Elastic constant C12, elastic constant C13, elastic constant C44 and Young's modulus of crystals of two elements

Here we have 7 crystals of two elements. For each one, the elastic constant C12, elastic constant C13, elastic constant C44 and Young's modulus were calculated with SevenNet-0 in SevenNet.

```
crystal	structure	C12 (GPa)	C13 (GPa)	C44 (GPa)	Young's modulus (GPa)
BeO	wurtzite	126.6	98	125	337.6
Ga2O3	R-3c	171.1	124	61	203.6
TaPt4	I4/m	227.8	232	61	115.4
WSi2	P6_222	160.8	208	45	116.3
Si7Sn	P-4m2	44.5	57	43	98.2
AlP	wurtzite	69.5	57	28	85.0
Nb7Pt6	R-3m	173.5	168	7	70.0
```

The elastic constant C44 and the Young's modulus tend to move together. A higher elastic constant C44 usually comes with a higher Young's modulus. There can be exceptions. TaPt4 and WSi2 break the pattern. The elastic constant C44 of TaPt4 is higher: 61 GPa against 45 GPa. But its Young's modulus is lower: 115.4 GPa against 116.3 GPa. In the table, BeO has the highest Young's modulus. That value is 337.6 GPa. At the other end sits Nb7Pt6, with 70.0 GPa.